Results for crystals with the cubic perovskite structure: band gap and mean nearest-neighbour distance

The table below lists the band gap and mean nearest-neighbour distance of 17 crystals with the cubic perovskite structure. All values were calculated with vdW-DF-cx in SIESTA 5.4.2.

| crystal | band gap (eV) | mean nearest-neighbour distance (Å) |
|---|---|---|
| SrHfO3 | 3.7 | 2.2296 |
| SrZrO3 | 3.3 | 2.2402 |
| BaZrO3 | 3.1 | 2.2731 |
| CsPbF3 | 2.9 | 2.6253 |
| HfPbO3 | 2.4 | 2.2353 |
| CsPbCl3 | 2.0 | 3.0679 |
| KCdCl3 | 1.9 | 2.7878 |
| BaTiO3 | 1.8 | 2.1577 |
| CsPbBr3 | 1.6 | 3.2051 |
| CsPbI3 | 1.3 | 3.4076 |
| SrSnO3 | 0.8 | 2.2149 |
| BaSnO3 | 0.2 | 2.2553 |
| CsNbS3 | 0.0 | 2.6514 |
| BaTaO3 | 0.0 | 2.2127 |
| KHgCl3 | 0.0 | 2.8169 |
| BaNbO3 | 0.0 | 2.2159 |
| BaCuH3 | 0.0 | 2.1070 |

The mean nearest-neighbour distance ranges from 2.1070 Å for BaCuH3 to 3.4076 Å for CsPbI3. For these crystals, the mean nearest-neighbour distance does not follow the band gap in any clear way. A steady rise in the mean nearest-neighbour distance is seen in the series CsPbF3 2.6253 Å, CsPbCl3 3.0679 Å, CsPbBr3 3.2051 Å, CsPbI3 3.4076 Å, where one element is replaced by the next one down its group.